**On the volume per atom and density of crystals of space group P-6m2**

We calculated the volume per atom and density of 14 crystals of space group P-6m2 with PBE, running VASP, and the values are set out in the table below. The mean atomic mass was not a result of the calculations. It followed directly from the formula.

```
crystal      mean atomic mass (u)  volume per atom (Å³)  density (g/cm³)
Sc2Te2Se                       85                 30.88             4.56
KYCr2O6                        33                 11.79             4.62
LaMgGa                         78                 25.99             4.96
V2CuAuS4                       61                 16.69             6.10
La2HfS2N2                      78                 20.41             6.37
MgCo6P4                        46                 11.39             6.65
Sr2Cd5Ag5                     106                 24.21             7.30
TaNbPC                         79                 16.52             7.96
Cu3Ge                          66                 13.54             8.07
Zr3HfN4                        64                 12.02             8.77
TiCo6Mo                        62                 11.42             9.04
CdNi2Pb                       109                 18.33             9.89
WMo7N8                         60                 10.14             9.90
TaNbCo12Mo2                    73                 11.74            10.37
```

The mean atomic mass and the volume per atom went largely together: a higher mean atomic mass usually came with a larger volume per atom. This did not hold for TaNbCo12Mo2 and V2CuAuS4. The mean atomic mass of TaNbCo12Mo2 was higher (73 u against 61 u), while its volume per atom was smaller (11.74 Å³ against 16.69 Å³). CdNi2Pb and LaMgGa also ran against the tendency. CdNi2Pb had the higher mean atomic mass, 109 u against 78 u, but its volume per atom was smaller, 18.33 Å³ compared with 25.99 Å³. The values of the volume per atom spanned the range between WMo7N8, with 10.14 Å³, and Sc2Te2Se, with 30.88 Å³. With a mean atomic mass of 78 u for LaMgGa and 79 u for TaNbPC, the two were almost equal in this respect, yet their volume per atom differed clearly, at 25.99 Å³ against 16.52 Å³.